The table lists the distance to the site's neighbours and change in volume per atom of 12 point defects in crystals that contain selenium, calculated with PET-OMat-S in UPET.

| crystal | crystal structure | defect | mean distance to neighbours (Å) | change in volume (%) |
|---|---|---|---|---|
| GaAgSe2 | I-42d | 6.25% Sb | 2.6635 | 1.28 |
| VTl3Se4 | I-43m | Te-doped, cell of 32 atoms | 2.5444 | 1.09 |
| In8TeSeS6 | Cm | 12.5% Sn | 2.8442 | −4.78 |
| Zn5Be2Se3S4 | R3m | Bi-doped, cell of 42 atoms | 2.5686 | 1.61 |
| BeCd3Se2S2 | Cmm2 | Ga-doped, cell of 32 atoms | 2.4100 | 2.27 |
| GaInCu2Se4 | I-4 | Pb-doped, cell of 32 atoms | 2.8307 | 2.76 |
| Pb4TeSeS2 | R3m | Br-doped, cell of 32 atoms | 3.2528 | 1.39 |
| Zn2SeS | P3m1 | Mg-doped, cell of 32 atoms | 2.4925 | 0.84 |
| CdSe | wurtzite | 6.25% Zn | 2.5171 | −1.42 |
| Pb2SeS | P4/mmm | 12.5% Br, +0.75% biaxial strain in the (001) plane | 3.2282 | 0.72 |
| Mg3Pb3SeS5 | P3m1 | Bi-doped, cell of 48 atoms | 2.9278 | −0.19 |
| ZnAl2Se4 | Ama2 | 12.5% As | 2.4939 | 0.68 |

Of all entries, Pb-doped GaInCu2Se4 reaches the largest change in volume per atom with 2.76 %, while In8TeSeS6 with 12.5% Sn stays at −4.78 %, the smallest value listed. We see no clear link between the distance to the site's neighbours and the change in volume per atom among these crystals. In8TeSeS6 with 12.5% Sn and Pb-doped GaInCu2Se4 have nearly the same distance to the site's neighbours (2.8442 Å and 2.8307 Å) but clearly different changes in volume per atom (−4.78 % and 2.76 %).